Computed work function, mean nearest-neighbour distance, surface energy and density of states near the Fermi level of films that contain silicon

Calculated here with PBEsol in the unnamed plane-wave code: work function, mean nearest-neighbour distance, surface energy and density of states near the Fermi level of 10 films that contain silicon, one row per crystal.

```
crystal          crystal structure    film  work function (eV)  mean nearest-neighbour distance (Å)  surface energy (J/m²)  DOS within 0.2 eV of the Fermi level (states/eV per atom)
Y2Sc2Si3(11-20)              P-6m2  11.8 Å               3.780                                2.634                  1.121                                                        0.7
LaCoSi(100)                 P4/nmm   6.0 Å               2.946                                2.454                  1.355                                                        0.9
PdSi(010)                     Pnma   6.9 Å               4.707                                2.372                  1.617                                                        0.4
PtSi(010)                     Pnma   5.4 Å               4.875                                2.376                  1.702                                                        0.4
CoNiSiGe(010)               Pmn2_1  10.5 Å               4.743                                2.290                  2.386                                                        0.7
ZrTiSi2(010)                Pmc2_1  15.4 Å               3.792                                2.512                  2.537                                                        0.6
Ni3Si(311)              Cu3Au type   5.2 Å               4.732                                2.308                  2.642                                                        0.9
ZrHfCo4Si4(010)               C2/m   3.7 Å               4.741                                2.301                  2.645                                                        0.9
Ru2Si(100)                    Pnma   5.2 Å               4.479                                2.426                  2.727                                                        1.1
TiRu2Si(110)               Heusler   6.3 Å               4.501                                2.514                  2.755                                                        0.7
```

- Of all entries, Y2Sc2Si3(11-20) comes out with the largest mean nearest-neighbour distance (2.634 Å) and CoNiSiGe(010) with the smallest mean nearest-neighbour distance (2.290 Å).
- On the whole, mean nearest-neighbour distance and work function move in opposite directions. Where the mean nearest-neighbour distance is larger, the work function is mostly smaller.
- An exception is PtSi(010) against Ni3Si(311). Its mean nearest-neighbour distance is larger (2.376 Å against 2.308 Å), yet its work function is larger (4.875 eV against 4.732 eV).